### Calculated mean nearest-neighbour distance, surface energy and work function for films that contain germanium

Below you'll find mean nearest-neighbour distance, surface energy and work function of 9 films that contain germanium, as calculated with PBE in Quantum ESPRESSO.

| crystal | crystal structure | film | mean nearest-neighbour distance (Å) | surface energy (J/m²) | work function (eV) |
|---|---|---|---|---|---|
| Ti2SiGe(100) | C2/m | 11.1 Å | 2.6284 | 1.02 | 3.66 |
| Zr2Si3Ge(100) | C2 | 6.7 Å | 2.6340 | 1.59 | 3.97 |
| MoGe(10-10) | P6/mmm | 10.9 Å | 2.6094 | 1.70 | 4.25 |
| NiPdGe(001) | P4/nmm | 18.9 Å | 2.4402 | 1.03 | 4.31 |
| WSiGe(001) | Cmcm | 11.6 Å | 2.5715 | 1.91 | 4.37 |
| Pd2SiGe(001) | P2_1/m | 18.9 Å | 2.4691 | 1.10 | 4.46 |
| PdPtGe2(010) | Pmn2_1 | 11.6 Å | 2.5189 | 1.26 | 4.59 |
| PdPtSiGe(100) | Pmn2_1 | 5.4 Å | 2.4332 | 1.19 | 4.61 |
| SnGeSiC(11-20) | R3m | 5.7 Å | 2.0621 | 1.08 | 4.77 |

Mostly, the crystals with a larger mean nearest-neighbour distance show a smaller work function. Against the tendency, PdPtGe2(010) and NiPdGe(001) stand the other way round in work function: PdPtGe2(010) has the larger mean nearest-neighbour distance (2.5189 Å vs. 2.4402 Å), but a work function of 4.59 eV, which is larger than 4.31 eV. The largest mean nearest-neighbour distance in the table belongs to Zr2Si3Ge(100) at 2.6340 Å, and the smallest to SnGeSiC(11-20) at 2.0621 Å.